# Calculated volume per atom, maximum zone-centre phonon frequency without LO shift, density and minimum optical phonon frequency of crystals of space group P4/mmm

Here we collect 7 crystals of space group P4/mmm together with their volume per atom, maximum zone-centre phonon frequency without LO shift, density and minimum optical phonon frequency. Every value was calculated with SevenNet-0, using SevenNet.

```
crystal,volume per atom (Å³),"max. phonon at Γ, no LO shift (cm⁻¹)",density (g/cm³),min. optical phonon at Γ (cm⁻¹)
Ba2HgPdO4,20.3,576,6.60,16
La2PtSiO6,12.6,921,7.87,-257
Pr2VCrO6,12.2,654,6.55,-103
Ca2ZrHfO6,14.1,816,5.24,-161
Al5CuWMo,14.8,260,6.71,81
NbSn2SbO6,14.5,596,6.28,-183
GaFe6Sn,13.0,239,8.34,69
```

The maximum zone-centre phonon frequency without LO shift is highest for La2PtSiO6, at 921 cm⁻¹, and lowest for GaFe6Sn, at 239 cm⁻¹. Crystals with a higher minimum optical phonon frequency mostly have a lower maximum zone-centre phonon frequency without LO shift. One exception: Pr2VCrO6 has a higher minimum optical phonon frequency than NbSn2SbO6 (-103 cm⁻¹ against -183 cm⁻¹), while its maximum zone-centre phonon frequency without LO shift is higher (654 cm⁻¹ against 596 cm⁻¹). In the table of phonon frequencies, a negative value stands for an imaginary frequency. When one appears, the structure is not stable in this form.